For 13 crystals that contain gallium, the formation energies were obtained from RPA@r2SCAN calculations in VASP 6.6.1 and are collected in the following table. The atomic positions and cell parameters had been optimized with r2SCAN before these calculations were performed. Unlike the other columns, the mean atomic mass is determined by the composition alone and was not calculated.

```
crystal,structure,formation energy (eV/atom),mean atomic mass (u)
GaP,rock salt,-0.04,50.35
VGa,P4/mmm,-0.26,60.33
HfGa2,P6/mmm,-0.32,105.98
GaInAs2,P3m1,-0.33,83.60
GaN,zinc blende,-0.63,41.87
Al2GaAsP2,I-4m2,-0.66,43.43
GaAlN2,I-42d,-1.11,31.18
Sc3GaN4,R-3m,-1.60,32.58
Zn2GaIn3O8,R-3m,-1.86,48.07
VGaO3,R3c,-2.26,33.73
MgGaInO4,R3m,-2.31,38.98
AlGa3O6,R3,-2.44,33.21
AlGaO3,R3c,-2.76,28.94
```

Among the crystals considered, GaP has the highest formation energy, at -0.04 eV/atom, while the lowest formation energy, -2.76 eV/atom, is obtained for AlGaO3. In most cases, the mean atomic mass is higher where the formation energy is higher. This tendency does not hold for GaAlN2 and MgGaInO4. Although GaAlN2 has the higher formation energy of the two (-1.11 eV/atom against -2.31 eV/atom), its mean atomic mass, 31.18 u, is lower than that of MgGaInO4, 38.98 u. When the crystals are grouped, the 5 that contain oxygen show a mean formation energy of -2.33 eV/atom, while the remainder show -0.62 eV/atom.

Calculations of this kind do not establish whether all of these crystals can be made, and some of them exist only on paper.